This table covers 10 crystals with the rock-salt structure. It gives their mean nearest-neighbour distances, calculated with SevenNet-0. The program was SevenNet 0.13.0. Mean atomic mass comes from the chemical formula alone, not from the calculations.

| crystal | mean atomic mass (u) | mean nearest-neighbour distance (Å) |
|---|---|---|
| HoBi | 187 | 3.1590 |
| ErBi | 188 | 3.1463 |
| CdTe | 120 | 3.0713 |
| LiI | 67 | 3.0123 |
| SiSn | 73 | 2.8261 |
| ZrGe | 82 | 2.7536 |
| NbGe | 83 | 2.6038 |
| NdO | 80 | 2.5257 |
| NaH | 12 | 2.4116 |
| MnO | 35 | 2.2528 |

In most cases a higher mean atomic mass goes with a larger mean nearest-neighbour distance. This is a tendency, not a law. Compare NbGe and LiI. The mean atomic mass of NbGe is higher: 83 u against 67 u. But its mean nearest-neighbour distance is smaller: 2.6038 Å against 3.0123 Å. Of all entries, HoBi has the largest mean nearest-neighbour distance: 3.1590 Å. At the other end is MnO, with 2.2528 Å.